Using the unnamed code with r2SCAN+SOC, I obtained the mean nearest-neighbour distances of 13 crystals that contain chlorine, listed in the table below. I derived the mean atomic mass from the chemical formula, not from the calculations.

```
crystal              mean atomic mass (u)  mean nearest-neighbour distance (Å)
WPb3BrClO5 (Cmcm)                    91.0                               2.2431
Cs2TeCl6 (Fm-3m)                     67.3                               2.8213
Hf2Pb2P3Cl3 (P-6m2)                  97.1                               2.7112
CsRbPtCl6 (F-43m)                    69.6                               2.6206
Ti2Pb2P3Cl3 (P-6m2)                  70.9                               2.6334
Rb2PtCl6 (Fm-3m)                     64.3                               2.6033
PbCl2 (Pnma)                         92.7                               2.8288
Cs2PtCl6 (Fm-3m)                     74.8                               2.6354
Cs2PtCl3F3 (Fmm2)                    69.4                               2.4001
Cs2PtCl5F (I4mm)                     73.0                               2.5323
Cs2PtClF5 (I4mm)                     65.7                               2.2778
Zr2Pb2P3Cl3 (P-6m2)                  79.6                               2.7004
Cs2SnCl6 (Fm-3m)                     66.4                               2.7335
```

The mean atomic masses show no clear dependence on the mean nearest-neighbour distances in this table. The mean nearest-neighbour distance increases monotonically along Ti2Pb2P3Cl3 2.6334 Å, Zr2Pb2P3Cl3 2.7004 Å, Hf2Pb2P3Cl3 2.7112 Å, where only one element changes down a group. The smallest mean nearest-neighbour distance in this set is that of WPb3BrClO5 (2.2431 Å), and the largest is that of PbCl2 (2.8288 Å). For Hf2Pb2P3Cl3 and Cs2SnCl6 I obtain nearly equal mean nearest-neighbour distances (2.7112 Å and 2.7335 Å) but distinctly different mean atomic masses, namely 97.1 u and 66.4 u.